We calculated maximum atomic spin moments for 9 crystals that contain nickel. The runs used PBE+U in GPAW 26.7.0. Results are in the table. Before these calculations, the structures were relaxed with PBE. Note on the mass column: it is taken from the formula and was not calculated.

| crystal | structure | max. spin moment of an atom (μB) | mean atomic mass (u) |
|---|---|---|---|
| LiNiF4 | Cmmm | 2.348 | 23.60 |
| Li2ZrNiO4 | C2/m | 1.781 | 28.47 |
| MgFe4NiO8 | R3m | 4.190 | 31.03 |
| CrNiO3 | R3 | 2.751 | 31.74 |
| NiCuF4 | Cmmm | 1.853 | 33.04 |
| NiO | R-3m | 1.764 | 37.35 |
| NiAgF4 | Cmmm | 1.686 | 40.43 |
| Ni2TeO | P2_1/m | 1.635 | 65.25 |
| NiSe | rock salt | 1.514 | 68.83 |

The maximum atomic spin moment of MgFe4NiO8 is the largest in the set (4.190 μB). The maximum atomic spin moment of NiSe is the smallest (1.514 μB). Crystals with a larger maximum atomic spin moment mostly have a lower mean atomic mass. MgFe4NiO8 and LiNiF4 do not fit. With 4.190 μB against 2.348 μB, MgFe4NiO8 has the larger maximum atomic spin moment. Its mean atomic mass, 31.03 u, is nonetheless higher than that of LiNiF4, 23.60 u. The same kind of exception occurs for CrNiO3 and Li2ZrNiO4. CrNiO3 has the larger maximum atomic spin moment, 2.751 μB compared with 1.781 μB. Its mean atomic mass, however, is higher, 31.74 u compared with 28.47 u.